Computed formation energy, effective electron mass and minimum direct gap of crystals that contain calcium

Using GPAW with PBE, the formation energy, effective electron mass and minimum direct gap were calculated for 7 crystals that contain calcium, and the table below presents them side by side. The mean atomic mass given in the table is not a result of the calculations but follows directly from the chemical formula.

```
crystal            formation energy (eV/atom)  electron mass (mₑ)  minimum direct gap (eV)  mean atomic mass (u)
CaMgH4 (P2_1/m)                        −0.346               0.788                      3.1                  11.4
CaGa2Se4 (I-4)                         −0.966               0.243                      2.2                  70.8
CaMnS2 (I4_1/amd)                      −1.283               0.675                      1.2                  39.8
Ca2MgTeO6 (Fm-3m)                      −2.221               0.378                      2.6                  32.8
CaBPF10 (P-62m)                        −2.970               0.775                      7.3                  20.9
CaClF (P4/nmm)                         −3.169               0.716                      5.7                  31.5
SrCa2F6 (Immm)                         −3.898               0.538                      7.1                  31.3
```

The minimum direct gap ranges from 1.2 eV for CaMnS2 up to 7.3 eV for CaBPF10, so these two crystals mark the smallest and the largest minimum direct gap in the table. A general trend links the two properties, in that a larger minimum direct gap usually comes with a lower mean atomic mass.

A counterexample is provided by SrCa2F6, whose minimum direct gap of 7.1 eV is larger than the 3.1 eV of CaMgH4, while its mean atomic mass (31.3 u) is nevertheless higher than the 11.4 u of CaMgH4. Averaged over the 3 crystals that contain fluorine, the minimum direct gap comes to 6.7 eV. The remaining crystals give a mean of 2.3 eV.